Calculations with PBEsol, run in GPAW, provide the gap between filled and empty levels, defect formation energy, maximum shift of a host atom and outward shift of the neighbours of the 7 point defects in crystals that contain cadmium listed below.

| crystal | crystal structure | defect | gap between filled and empty levels (eV) | defect formation energy (eV) | max. shift of a host atom (Å) | mean outward shift of neighbours (Å) |
|---|---|---|---|---|---|---|
| CdSnAs2 | I-42d | Cd vacancy, cell of 31 atoms | 0.000 | 2.0 | 0.38 | -0.360 |
| CdHgSnS4 | I-4 | Cd-on-Hg antisite, cell of 35 atoms | 1.000 | -0.8 | 0.03 | -0.030 |
| In2CdO4 | spinel | Cd vacancy, cell of 27 atoms | 0.000 | 5.8 | 0.11 | 0.107 |
| MgCdF4 | P4/mmm | Mg-on-Cd antisite, cell of 24 atoms | 3.924 | -3.6 | 0.10 | -0.100 |
| CdHgTeS | R3m | Hg vacancy, cell of 27 atoms | 0.000 | 1.9 | 0.32 | -0.059 |
| CdCu2SnS4 | I-42m | Cu vacancy, cell of 31 atoms | 0.000 | 0.8 | 0.09 | -0.058 |
| ZnCdSe2 | P-4m2 | Se vacancy, cell of 31 atoms | 1.297 | 2.7 | 0.73 | -0.134 |

The defect formation energy ranges from -3.6 eV for the Mg-on-Cd antisite in MgCdF4 to 5.8 eV for the Cd vacancy in In2CdO4. As a rule, those crystals whose maximum shift of a host atom is larger also have a defect formation energy that is higher. An exception is the Cd vacancy in CdSnAs2 compared with the Cd vacancy in In2CdO4. Its maximum shift of a host atom is larger: 0.38 Å versus 0.11 Å. Its defect formation energy is lower: 2.0 eV versus 5.8 eV.

Each defect is taken to be neutral, and its energy is for atoms exchanged with the pure elements.